None of the values in this table are measured. The minimum direct gap, ionisation energy, mean nearest-neighbour distance and surface energy of these 18 films with (010) faces come from r2SCAN+D3(BJ)-ATM calculations carried out in the unnamed code.

```
crystal,crystal structure,film,minimum direct gap (eV),ionisation energy (eV),mean nearest-neighbour distance (Å),surface energy (J/m²)
Nb2Se3(010),P2_1/m,5.2 Å,0.4,4.8,2.5215,0.9
AlGa3As2P2(010),Cm,9.8 Å,1.6,5.5,2.3599,1.0
YScInN3(010),Imm2,7.1 Å,1.8,3.9,2.2849,1.3
Ag2S3(010),Fdd2,12.3 Å,1.7,5.5,2.2314,0.3
Cu2GeS3(010),Cc,17.0 Å,0.7,5.1,2.2295,0.6
Y2ScInN4(010),C2/m,8.4 Å,0.7,3.5,2.2180,2.5
Mg3Cd2O5(010),Immm,8.9 Å,2.3,5.2,2.1464,1.0
Na2LiRh3O6(010),C2/m,14.1 Å,0.2,3.6,2.0762,2.2
LaTaO4(010),P2/c,11.3 Å,4.5,7.0,1.9791,0.8
YNbO4(010),C2/c,16.4 Å,3.9,7.4,1.9354,1.4
Ta2O5(010),Cmmm,19.5 Å,2.5,5.9,1.9271,0.9
TaNO(010),P2_1/c,5.1 Å,1.0,3.3,1.9170,3.5
NbGaO4(010),P2/c,11.1 Å,3.2,7.7,1.8857,1.4
Ga2O3(010),Pbcn,5.0 Å,1.8,6.8,1.8730,1.8
TaNbO5(010),P2_1/m,3.8 Å,3.4,7.1,1.8437,0.8
NbVO5(010),Cm,5.5 Å,2.3,6.9,1.7326,0.7
SiGeO4(010),P2_1/c,4.4 Å,4.0,9.1,1.7311,1.3
Al2SiGeO7(010),Cm,7.8 Å,3.7,7.7,1.7122,1.9
```

Here ionisation energy and mean nearest-neighbour distance tend to go in opposite directions: where the ionisation energy is higher, the mean nearest-neighbour distance is mostly smaller. AlGa3As2P2(010) and TaNO(010) run against this: AlGa3As2P2(010) has the higher ionisation energy (5.5 eV against 3.3 eV), yet its mean nearest-neighbour distance is larger (2.3599 Å against 1.9170 Å).